Defect formation energy, outward shift of the neighbours and maximum shift of a host atom across point defects in crystals that contain tantalum

For 12 point defects in crystals that contain tantalum, the defect formation energy, outward shift of the neighbours and maximum shift of a host atom were calculated with PET-MAD-S 1.6, using UPET. The results are collected in the table that follows.

| crystal | crystal structure | defect | defect formation energy (eV) | mean outward shift of neighbours (Å) | max. shift of a host atom (Å) |
|---|---|---|---|---|---|
| Ta6In5 | P6_3/mmc | In vacancy (next to 8 Ta), cell of 43 atoms | 2.8 | -0.21 | 0.4 |
| TiTaNbO6 | C2/m | Ta-on-Ti antisite, cell of 36 atoms | 1.1 | -0.01 | 0.3 |
| Ta4SeS3N4 | I4mm | S vacancy (next to 4 N, 2 S, 2 Se and 5 Ta), cell of 23 atoms | 0.7 | -0.06 | 0.3 |
| Ta6C2N | P312 | Ta vacancy, cell of 26 atoms | 4.0 | 0.02 | 0.2 |
| TaNbC2 | R-3m | Ta vacancy, cell of 27 atoms | 3.9 | 0.02 | 0.1 |
| Ta8C5 | R-3m | Ta vacancy (3-fold site), cell of 25 atoms | 4.0 | 0.01 | 0.1 |
| Ta4C3 | R3m | Ta vacancy (site 4 of 4), cell of 27 atoms | 4.1 | 0.05 | 0.1 |
| TaRu3 | Cu3Au type | Ta vacancy, cell of 31 atoms | 4.5 | -0.07 | 0.1 |
| ZrTaC2 | P4/mmm | Zr-on-Ta antisite, cell of 32 atoms | -0.9 | 0.05 | 0.1 |
| Hf2Ta3C5 | Immm | Ta-on-Hf antisite, cell of 30 atoms | 0.9 | -0.04 | 0.0 |
| HfTaNb4N6 | Amm2 | N vacancy (next to 5 Nb and 1 Ta), cell of 23 atoms | 2.0 | -0.03 | 0.0 |
| TaW3 | Fm-3m | W-on-Ta antisite, cell of 32 atoms | 0.3 | -0.01 | 0.0 |

In this table, the outward shift of the neighbours and the maximum shift of a host atom show no clear relation to each other. Each defect is neutral, and its energy is calculated for atoms exchanged with the pure elements.